### Crystals that contain calcium compared by volume per atom, elastic constant C13 and effective electron mass

The following table gives calculated values of volume per atom, elastic constant C13 and effective electron mass for 7 crystals that contain calcium. All values were obtained with PBEsol in the unnamed code.

```
crystal     structure  volume per atom (Å³)  C13 (GPa)  electron mass (mₑ)
CaMg2As2        P-3m1                  22.9         27                 0.4
CaCdSn2P4         I-4                  26.8         50                 0.1
Ca2GaAgSe4      I-42m                  29.1         40                 0.2
SrCa2F6         P-3m1                  14.2         60                 0.5
BaCa2F6         P-3m1                  15.2         56                 0.5
CaLiP           P-62m                  18.8         28                 0.4
Ba2CaTi3O9      P-3m1                  12.1        105                 0.6
```

The volume per atom is largest for Ca2GaAgSe4, at 29.1 Å³, and smallest for Ba2CaTi3O9, at 12.1 Å³. Crystals with a larger volume per atom tend, on the whole, to have a smaller effective electron mass. Ca2GaAgSe4 departs from this tendency. Its volume per atom is larger than that of CaCdSn2P4 (29.1 Å³ against 26.8 Å³), yet its effective electron mass is larger (0.2 mₑ against 0.1 mₑ).